Calculated values of the minimum direct gap and effective electron mass are reported here for 6 sheets that contain bromine. All calculations used GLLB-SC as implemented in GPAW. All calculations start from geometries previously relaxed with r2SCAN.

```
crystal   minimum direct gap (eV)  electron mass (mₑ)
In2BrCl                     4.207                0.37
CdBr2                       5.519                0.44
HfBr2                       1.585                0.45
Mg2Br3Cl                    6.723                0.40
HgBr2                       3.866                0.64
Mg2IBr3                     6.373                0.35
```

A larger effective electron mass is, for the most part, accompanied by a smaller minimum direct gap. CdBr2 and In2BrCl run against this tendency. The effective electron mass of CdBr2 is larger (0.44 mₑ against 0.37 mₑ), yet its minimum direct gap is larger (5.519 eV against 4.207 eV). The minimum direct gap ranges from 1.585 eV for HfBr2 to 6.723 eV for Mg2Br3Cl.